Calculated values of volume per atom and maximum atomic spin moment across crystals that contain vanadium

Below we give the volume per atom and maximum atomic spin moment for 13 crystals that contain vanadium, as calculated with PBE+U in VASP. We derive the mean atomic mass from each formula, independently of the calculations.

```
crystal     structure  volume per atom (Å³)  mean atomic mass (u)  max. spin moment of an atom (μB)
Rb2V2MnO7     P-42_1m                  19.3                  36.6                              4.56
V2MnAgO6         Cmcm                  10.7                  36.1                              4.62
Na2V3CrO8          P1                  12.1                  27.1                              3.65
KV3AgO7          Fmmm                  12.5                  34.3                              1.10
Ba2VPtO6        Fm-3m                  13.2                  61.7                              0.39
VCrCoO4          Imma                  11.0                  32.3                              2.94
Sr3V2O8          R-3m                  14.7                  37.9                              0.00
CsVMoO6          Imma                  14.8                  41.8                              0.00
V4SnPb5O15         Cm                  14.8                  63.9                              1.04
Y3VO7          C222_1                  13.0                  39.1                              0.00
Li2VNi3O8        P2/c                  10.6                  26.3                              1.18
KV2CrO7          P2/c                  12.8                  27.7                              2.92
Cs2V4CrO13         Cm                  19.8                  36.5                              2.03
```

The volume per atom and the mean atomic mass follow a common trend: where the volume per atom is larger, the mean atomic mass is usually higher too. Cs2V4CrO13 and Ba2VPtO6 illustrate a departure: the volume per atom is 19.8 Å³ for Cs2V4CrO13 and 13.2 Å³ for Ba2VPtO6, but the mean atomic mass of Cs2V4CrO13 (36.5 u) is lower than that of Ba2VPtO6 (61.7 u). The largest volume per atom belongs to Cs2V4CrO13 (19.8 Å³) and the smallest volume per atom to Li2VNi3O8 (10.6 Å³). With almost equal volume per atom, 13.2 Å³ for Ba2VPtO6 and 13.0 Å³ for Y3VO7, the two crystals still differ clearly in mean atomic mass: 61.7 u against 39.1 u.